Extinction coefficient at 193 nm and refractive index at 193 nm computed for crystals that contain calcium

The table lists the extinction coefficient at 193 nm and refractive index at 193 nm of 6 crystals that contain calcium, calculated with r2SCAN (shifted to the G0W0@r2SCAN gap) in VASP 6.6.1. The mean atomic mass is not a calculated result. It follows directly from the formula.

| crystal | extinction coefficient at 193 nm | refractive index at 193 nm | mean atomic mass (u) |
|---|---|---|---|
| CaWO4 (I4_1/a) | 0.01 | 2.596 | 47.99 |
| SrCaSn2O6 (P4/mmm) | 0.19 | 2.140 | 46.11 |
| SrCaZr2O6 (P4/mmm) | 0.31 | 2.701 | 40.61 |
| Ca2ZrTiO6 (P4/mmm) | 1.05 | 2.091 | 31.52 |
| CaWS4 (I4_1/a) | 1.50 | 2.102 | 58.69 |
| CaWSe4 (I4_1/a) | 1.76 | 1.746 | 89.97 |

The refractive index at 193 nm ranges from 1.746 for CaWSe4 to 2.701 for SrCaZr2O6. Compared pair by pair, the crystal whose extinction coefficient at 193 nm is higher usually has the lower refractive index at 193 nm.

SrCaZr2O6 and CaWO4 run counter to this tendency. The extinction coefficient at 193 nm of SrCaZr2O6 (0.31) exceeds that of CaWO4 (0.01), whereas the refractive index at 193 nm of SrCaZr2O6 (2.701) is higher than that of CaWO4 (2.596). The refractive index at 193 nm decreases at every step of the series CaWO4 2.596, CaWS4 2.102, CaWSe4 1.746, where only one element changes down a group.